## Calculated work function, mean nearest-neighbour distance and surface energy of films with (001) faces

The following table summarises the work function, mean nearest-neighbour distance and surface energy of 14 films with (001) faces, each calculated with PBE as implemented in Quantum ESPRESSO 7.5.

| crystal | crystal structure | film | work function (eV) | mean nearest-neighbour distance (Å) | surface energy (J/m²) |
|---|---|---|---|---|---|
| CuAgSn(001) | I4/mmm | 12.8 Å | 4.291 | 2.742 | 0.43 |
| Ni3Si2Ge(001) | Pmmn | 14.3 Å | 4.140 | 2.337 | 1.28 |
| ZrHf2CN2(001) | I4/mmm | 6.9 Å | 2.458 | 2.244 | 1.30 |
| CaSi(001) | Cmcm | 15.6 Å | 3.215 | 2.747 | 0.74 |
| Au2Pd(001) | Cmcm | 10.3 Å | 5.183 | 2.852 | 1.16 |
| MoP4(001) | C2/c | 8.2 Å | 4.825 | 2.237 | 0.98 |
| InSn2(001) | P2_1 | 9.0 Å | 3.858 | 2.974 | 0.36 |
| Zr2HfN3(001) | Immm | 14.6 Å | 2.919 | 2.226 | 2.50 |
| Sn(001) | I4_1/amd | 11.3 Å | 4.059 | 3.014 | 0.41 |
| Mo2C(001) | Pbcn | 10.4 Å | 3.685 | 2.083 | 3.20 |
| Co(001) | fcc | 12.3 Å | 4.647 | 2.461 | 2.52 |
| InBi(001) | P4/nmm | 20.1 Å | 4.293 | 3.127 | 0.18 |
| CoMoSi(001) | Pnma | 10.4 Å | 4.425 | 2.355 | 2.87 |
| Zr2Hf3(001) | C2/m | 14.5 Å | 3.674 | 3.089 | 1.84 |

We find no clear connection between the mean nearest-neighbour distance and the work function for these crystals. The mean nearest-neighbour distance hardly distinguishes MoP4(001) (2.237 Å) from Zr2HfN3(001) (2.226 Å), but the work function does: 4.825 eV against 2.919 eV. Among the crystals in the table, Au2Pd(001) has the largest work function (5.183 eV) and ZrHf2CN2(001) has the smallest work function (2.458 eV).